Calculated minimum direct gaps of crystals of space group Fm-3m

Using GPAW, the minimum direct gaps of 7 crystals of space group Fm-3m were calculated with PW91. The results are set out in the table below. All structures had first been relaxed with PBEsol, and the calculations were then done on them. Unlike the other columns, the mean atomic mass was not calculated but taken from the formula.

| crystal | mean atomic mass (u) | minimum direct gap (eV) |
|---|---|---|
| Cs2TeI6 | 128 | 1.6 |
| K3Sb | 60 | 0.9 |
| Cs2LiSbI6 | 116 | 2.2 |
| TiSiPb2O6 | 59 | 1.8 |
| Ba2ZnWO6 | 62 | 3.2 |
| Ba2TaBiO6 | 76 | 2.6 |
| Ba2CdWO6 | 67 | 3.3 |

No crystal in the table exceeds Ba2CdWO6 in minimum direct gap, which reaches 3.3 eV there, and none falls below K3Sb, at 0.9 eV. Ordering the crystals by minimum direct gap does not bring any evident order to their mean atomic mass. Dividing the table into the 3 crystals that contain barium and those that do not gives mean minimum direct gap values of 3.0 eV and 1.6 eV respectively.